# Zirconium vacancies: calculated gap between filled and empty levels and maximum shift of a host atom

Listed below are the gap between filled and empty levels and maximum shift of a host atom of 8 zirconium vacancies. All values were calculated at the r2SCAN+D3(BJ) level, with VASP 6.6.1 used throughout.

```
crystal	crystal structure	defect	gap between filled and empty levels (eV)	max. shift of a host atom (Å)
ZrIN	R-3m	Zr vacancy, cell of 23 atoms	0.000	0.210
ZrSe2	CdI2 type	Zr vacancy, cell of 26 atoms	0.834	1.048
ZrTiSe2S2	P3m1	Zr vacancy, cell of 23 atoms	0.471	1.123
Zr2HfSe3S3	P3m1	Zr vacancy (site 1 of 2), cell of 35 atoms	0.841	1.124
ZrTiSeS3	P3m1	Zr vacancy, cell of 23 atoms	0.465	0.898
Zr2HfS6	P-3m1	Zr vacancy, cell of 35 atoms	1.369	1.274
ZrO2	CdI2 type	Zr vacancy, cell of 26 atoms	0.000	0.996
ZrTe5	Cmcm	Zr vacancy, cell of 35 atoms	0.000	0.706
```

The maximum shift of a host atom ranges from 0.210 Å for the Zr vacancy in ZrIN to 1.274 Å for the Zr vacancy in Zr2HfS6. A larger maximum shift of a host atom is, in most cases, accompanied by a larger gap between filled and empty levels. The Zr vacancy in ZrTiSe2S2 goes against this: its maximum shift of a host atom is larger than that of the Zr vacancy in ZrSe2 (1.123 Å against 1.048 Å), yet its gap between filled and empty levels is smaller (0.471 eV against 0.834 eV). When the crystals are divided according to whether they contain sulfur, mean maximum shifts of a host atom of 1.105 Å (for the 4 that do) and 0.740 Å (for the others) are found.